**Calculated outward shift of the neighbours and defect formation energy across antimony vacancies**

For 8 antimony vacancies, the outward shift of the neighbours and defect formation energy listed here were calculated with PET-OMat-S, using UPET.

```
crystal       crystal structure                                                               defect  mean outward shift of neighbours (Å)  defect formation energy (eV)
Sb2As2Te3Se3                  –          Sb vacancy (next to 3 Se and 2 Te), sheet, cell of 29 atoms                                 -0.07                         1.145
Al2Ga3InSb6                P3m1                 Sb vacancy (next to 1 Al and 3 Ga), cell of 35 atoms                                 -0.35                         2.726
In4Sb3P                    Pmm2                           Sb vacancy (site 2 of 2), cell of 31 atoms                                 -0.10                         1.866
InAlSb2                   P-4m2  Sb vacancy, +1% biaxial strain in the (001) plane, cell of 31 atoms                                 -0.10                         2.384
InSb                       Cmcm                          Sb vacancy (next to 6 In), cell of 23 atoms                                 -0.06                         0.581
Al3Ga2Sb4P                  R3m                 Sb vacancy (next to 1 Al and 3 Ga), cell of 29 atoms                                 -0.31                         2.550
Hf2GaSb3                  P-4m2                           Sb vacancy (8-fold site), cell of 23 atoms                                 -0.09                         1.982
SrCu2Sb2                 P4/nmm                           Sb vacancy (4-fold site), cell of 29 atoms                                  0.07                         0.483
```

Crystals with a larger outward shift of the neighbours mostly have a lower defect formation energy. Against this tendency, the Sb vacancy in Hf2GaSb3 has a larger outward shift of the neighbours than the Sb vacancy in In4Sb3P (-0.09 Å against -0.10 Å) but a higher defect formation energy (1.982 eV against 1.866 eV). Across the table, the outward shift of the neighbours is largest for the Sb vacancy in SrCu2Sb2 (0.07 Å) and smallest for the Sb vacancy in Al2Ga3InSb6 (-0.35 Å). The energies listed are for neutral defects, with atoms exchanged with the pure elements.